The table listed the maximum atomic spin moments of 14 crystals of space group R-3m, calculated with LDA in SIESTA 5.4.2. The crystal structures had been relaxed beforehand with PBE. Mean atomic masses were taken from the composition given by each formula and were not part of the calculated results.

```
crystal     mean atomic mass (u)  max. spin moment of an atom (μB)
Mn2GaAg4Si                  79.9                             3.995
GaFe2Ag4Si                  80.1                             3.018
Fe3Ni2                      57.0                             2.652
Mn3SnN                      59.5                             2.290
Li4MnCo3O8                  24.2                             2.244
Nb3CrN4                     48.3                             2.230
Co5Pd2                      72.5                             1.735
Co3Ir                       92.3                             1.674
Co5Ag2                      72.9                             1.668
CoIr                       125.6                             1.451
CoRu                        80.0                             1.071
Li4FeCo3O8                  24.3                             1.023
Al4CoNi2Ru                  48.2                             0.001
Ti3NiCu2S8                  41.8                             0.000
```

The maximum atomic spin moment ranged from 0.000 μB for Ti3NiCu2S8 to 3.995 μB for Mn2GaAg4Si. Sorting the crystals by mean atomic mass left their values of maximum atomic spin moment without any clear pattern. Averaged over the 3 crystals that contain silver, the maximum atomic spin moment was 2.894 μB, and over the rest 1.488 μB.